### A table of ionisation energy, minimum direct gap, surface energy and electron affinity for films that contain tellurium

This table gives calculated values of ionisation energy, minimum direct gap, surface energy and electron affinity for 18 films that contain tellurium. The calculations were done with PBEsol in GPAW.

| crystal | crystal structure | film | ionisation energy (eV) | minimum direct gap (eV) | surface energy (J/m²) | electron affinity (eV) |
|---|---|---|---|---|---|---|
| Cs2Te(010) | Pnma | 8.6 Å | 3.146 | 1.47 | 0.21 | 1.7 |
| Mg2Zn3Te5(100) | Imm2 | 4.4 Å | 5.587 | 2.57 | 0.29 | 3.0 |
| MgZnTe2(11-20) | R3m | 6.6 Å | 5.453 | 2.01 | 0.35 | 3.6 |
| NaInTeSe(100) | C2/m | 4.0 Å | 5.780 | 2.30 | 0.17 | 3.7 |
| MgZnCdTe3(10-10) | P6_3mc | 7.7 Å | 5.369 | 1.66 | 0.27 | 3.7 |
| CdPbTeSe(11-20) | P3m1 | 11.6 Å | 4.844 | 1.41 | 0.18 | 3.7 |
| CdTe(110) | zinc blende | 6.9 Å | 5.241 | 1.52 | 0.30 | 3.7 |
| ZnCdHgTe3(11-20) | P3m1 | 6.7 Å | 5.132 | 1.31 | 0.25 | 3.8 |
| Zn6TeSe3S2(100) | C2 | 17.9 Å | 5.485 | 1.52 | 0.47 | 4.0 |
| Pb3Te2S(100) | I4/mmm | 8.9 Å | 4.731 | 0.75 | 0.22 | 4.1 |
| BiSb3Te6(010) | Cm | 4.3 Å | 4.763 | 0.73 | 0.23 | 4.1 |
| Ge3Sn3Te3SeS2(010) | Cm | 12.4 Å | 4.721 | 0.75 | 0.31 | 4.1 |
| Hg5Te4S(100) | Imm2 | 6.8 Å | 5.028 | 0.81 | 0.20 | 4.2 |
| PbTe(110) | rock salt | 11.5 Å | 4.537 | 0.38 | 0.43 | 4.3 |
| InTe(010) | C2/m | 4.4 Å | 5.133 | 0.95 | 0.15 | 4.4 |
| Cd2TeSe(110) | Pmn2_1 | 8.0 Å | 5.442 | 1.07 | 0.53 | 4.4 |
| Ga2Te3(11-20) | R-3m | 8.1 Å | 5.261 | 0.81 | 0.27 | 4.5 |
| IrSbTe(100) | Pca2_1 | 16.0 Å | 4.857 | 0.41 | 1.19 | 4.6 |

The electron affinity and the minimum direct gap tend to move in opposite directions in this table, although not without exception. Compare NaInTeSe(100) with Cs2Te(010). Although NaInTeSe(100) has the larger electron affinity of the two (3.7 eV and 1.7 eV), its minimum direct gap of 2.30 eV is larger than the 1.47 eV of Cs2Te(010). Of the crystals in the table, IrSbTe(100) has the largest electron affinity, at 4.6 eV, and Cs2Te(010) has the smallest, at 1.7 eV.